# Formation energy, mean nearest-neighbour distance and density of crystals that contain germanium

We run LDA calculations in SIESTA on 13 crystals that contain germanium and collect their formation energy, mean nearest-neighbour distance and density in the table below.

| crystal | structure | formation energy (eV/atom) | mean nearest-neighbour distance (Å) | density (g/cm³) |
|---|---|---|---|---|
| Si3GeO8 | P3m1 | -2.5756 | 1.61 | 2.2 |
| Si4GeC | C222_1 | 0.0927 | 2.07 | 3.4 |
| Ti3Ge2SnC2 | P3m1 | 0.2527 | 2.20 | 5.3 |
| Li2ZnGeSe2S2 | Fmm2 | -0.8489 | 2.32 | 3.8 |
| Si4GeSn | C222_1 | 0.0760 | 2.41 | 3.8 |
| PtRuSiGe | Pmn2_1 | -0.5140 | 2.45 | 11.4 |
| Si10GeSn5 | P2 | 0.1172 | 2.45 | 4.1 |
| Ir4SiGe3 | Pm | -0.3909 | 2.45 | 14.1 |
| TaGe2Sb | P3m1 | 0.3754 | 2.65 | 7.9 |
| Ge3SnSe4 | Cm | -0.3220 | 2.72 | 5.8 |
| GeTe | R3m | -0.1015 | 2.84 | 6.3 |
| AuGe2SbTe5 | P3m1 | -0.0328 | 2.92 | 7.6 |
| GaGe2BiTe5 | P3m1 | -0.1447 | 2.92 | 7.1 |

TaGe2Sb has the highest formation energy in the table, 0.3754 eV/atom, and Si3GeO8 has the lowest, -2.5756 eV/atom. In this table, formation energy and mean nearest-neighbour distance don't track each other in any clear way. We cannot tell from calculations of this kind whether each crystal here can actually be made, and some are known only on paper.